Calculated substitution energy and maximum gap near the Fermi level for tin-doped crystals

Calculated values only: substitution energy and maximum gap near the Fermi level of 9 tin-doped crystals, obtained with the unnamed plane-wave code at the PBEsol level.

| crystal | crystal structure | defect | substitution energy (eV) | max. gap near the Fermi level (eV) |
|---|---|---|---|---|
| TiAl2O5 | Cmcm | Sn-doped, cell of 48 atoms | 5.488 | 3.2 |
| MgGeN2 | Pna2_1 | Sn-doped, cell of 32 atoms | 1.168 | 2.4 |
| Ga3InCu4O8 | P2/m | Sn-doped, cell of 32 atoms | 1.840 | 0.3 |
| AlGa5As3P3 | Cm | Sn-doped, cell of 36 atoms | 1.790 | 0.5 |
| LiAlO2 | P4_12_12 | Sn-doped, cell of 32 atoms | 5.834 | 2.9 |
| CrBO3 | R-3c | Sn-doped, cell of 40 atoms | 2.413 | 1.2 |
| In2Ag3BiO6 | C2/m | Sn-doped, cell of 36 atoms | 0.835 | 1.7 |
| La2Ti2O7 | Fd-3m | Sn-doped, cell of 44 atoms | 4.111 | 3.0 |
| ZnSiN2 | Pna2_1 | Sn-doped, cell of 32 atoms | 4.022 | 2.8 |

In general, substitution energy and maximum gap near the Fermi level go up together here, with a few departures. Not every pair fits. Sn-doped Ga3InCu4O8 has 1.840 eV for the substitution energy and Sn-doped In2Ag3BiO6 has 0.835 eV, but the maximum gap near the Fermi level of Sn-doped Ga3InCu4O8 (0.3 eV) is smaller than that of Sn-doped In2Ag3BiO6 (1.7 eV). The substitution energy ranges from 0.835 eV for Sn-doped In2Ag3BiO6 to 5.834 eV for Sn-doped LiAlO2. Defect energies are for neutral defects, with atoms exchanged with the pure elements.